Using VASP with r2SCAN, the effective electron mass and phonon-limited electron mobility at 300 K were computed for 6 crystals that contain silver. The table below summarises the results. Mobilities combine HSE06 bands (VASP) with GGA electron–phonon couplings (Quantum ESPRESSO).

```
crystal            electron mass (mₑ)  electron mobility at 300 K (cm²/(V s))
SrAg2Se2 (P-3m1)                0.133                                     327
AlAgTe2 (P-4m2)                 0.142                                    1067
SrAg2S2 (P-3m1)                 0.193                                     193
GaAgO2 (R-3m)                   0.346                                     252
AlAgO2 (P6_3/mmc)               0.519                                     100
YAgS2 (P3m1)                    0.931                                      17
```

Of the crystals in the table, AlAgTe2 had the highest phonon-limited electron mobility at 300 K, at 1067 cm²/(V s), and YAgS2 the lowest, at 17 cm²/(V s). Crystals with a higher phonon-limited electron mobility at 300 K tended to have a smaller effective electron mass. One exception was AlAgTe2, whose phonon-limited electron mobility at 300 K of 1067 cm²/(V s) was higher than the 327 cm²/(V s) of SrAg2Se2, while its effective electron mass, 0.142 mₑ, was larger than that of SrAg2Se2, 0.133 mₑ.